A table of crystals of space group P-43m with their linear thermal expansion coefficient at 300 K and longitudinal speed of sound

Below are the linear thermal expansion coefficient at 300 K and longitudinal speed of sound of 12 crystals of space group P-43m. We calculated them with PET-OMAD-S, using UPET 0.3.1.

```
crystal	linear thermal expansion at 300 K (×10⁻⁶/K)	longitudinal speed of sound (km/s)
Mg4Ag4BiSb3	20.24	3.479
Li4Al4SiGe3	13.42	6.290
Zn4Te3O	8.96	4.100
ZnBe3Te4	7.16	4.404
Zn4Se3O	6.93	4.637
Zn3CdSe4	6.73	4.106
MgZn3Se4	6.44	4.300
Zn4S3O	6.12	5.441
Al4SbP3	3.34	6.368
SiGe3C4	3.29	8.530
Si3GeC4	2.72	10.338
Al4PN3	1.22	9.233
```

The linear thermal expansion coefficient at 300 K ranges from 1.22 ×10⁻⁶/K for Al4PN3 to 20.24 ×10⁻⁶/K for Mg4Ag4BiSb3. On the whole, a crystal with a larger linear thermal expansion coefficient at 300 K has a lower longitudinal speed of sound. This is a tendency, not a law. Li4Al4SiGe3 is an exception. Its linear thermal expansion coefficient at 300 K is larger than that of Zn3CdSe4 (13.42 ×10⁻⁶/K against 6.73 ×10⁻⁶/K). Yet its longitudinal speed of sound is higher: 6.290 km/s against 4.106 km/s. The series Zn4S3O 6.12 ×10⁻⁶/K, Zn4Se3O 6.93 ×10⁻⁶/K, Zn4Te3O 8.96 ×10⁻⁶/K changes one element at a time, down a single group. The linear thermal expansion coefficient at 300 K grows steadily along it.